This table covers 6 films with (110) faces that contain antimony. Their electron affinity, surface energy and ionisation energy were calculated with r2SCAN using VASP.

```
crystal          crystal structure    film  electron affinity (eV)  surface energy (J/m²)  ionisation energy (eV)
NbRuSb(110)           half-Heusler   4.4 Å                   4.098                   1.86                    4.14
NbFeSb(110)           half-Heusler   4.2 Å                   4.095                   1.98                    4.15
Ti2GaPt2Sb(110)              I-42d  10.7 Å                   4.198                   1.81                    4.24
BeSnSb2(110)                 I-42d  19.2 Å                   4.551                   0.70                    4.68
InSb(110)              zinc blende   7.0 Å                   4.355                   0.47                    4.80
In2SbAs(110)                 I-42d   6.7 Å                   4.409                   0.53                    4.94
```

A larger electron affinity goes, on the whole, with a lower surface energy. Compared with InSb(110), BeSnSb2(110) has a larger electron affinity, 4.551 eV against 4.355 eV. Even so, its surface energy of 0.70 J/m² is higher than that of InSb(110), 0.47 J/m². The electron affinity ranges from 4.095 eV for NbFeSb(110) to 4.551 eV for BeSnSb2(110).